Magnesium-doped crystals: maximum gap near the Fermi level and substitution energy

Here we list maximum gap near the Fermi level and substitution energy for 9 magnesium-doped crystals. The calculations used PBEsol and were run in GPAW.

```
crystal    crystal structure                             defect  max. gap near the Fermi level (eV)  substitution energy (eV)
TiZnO3                  C2/m         Mg-doped, cell of 30 atoms                                 3.2                     −2.96
InAgO2                  R-3m         Mg-doped, cell of 28 atoms                                 0.3                     −2.42
GeBiSbSe4                  –  Mg-doped, sheet, cell of 28 atoms                                 0.4                     −2.00
BiVO4                 I4_1/a         Mg-doped, cell of 24 atoms                                 1.9                     −0.83
Y2ScInN4                C2/m         Mg-doped, cell of 32 atoms                                 0.9                     −0.73
Bi3SbTe6                   –  Mg-doped, sheet, cell of 20 atoms                                 0.9                     −0.48
GaAl3As4                  Cm         Mg-doped, cell of 32 atoms                                 1.3                      0.55
Y2CoAgSb2                R3m         Mg-doped, cell of 24 atoms                                 0.3                      1.58
NaHF2                 I4/mcm         Mg-doped, cell of 32 atoms                                 6.4                      2.35
```

In this table, the maximum gap near the Fermi level says little about the substitution energy. Of the crystals listed, 3 contain antimony. On average their maximum gap near the Fermi level is 0.5 eV. The other crystals average 2.3 eV.

The defects are neutral. Their energies are for atoms exchanged with the pure elements.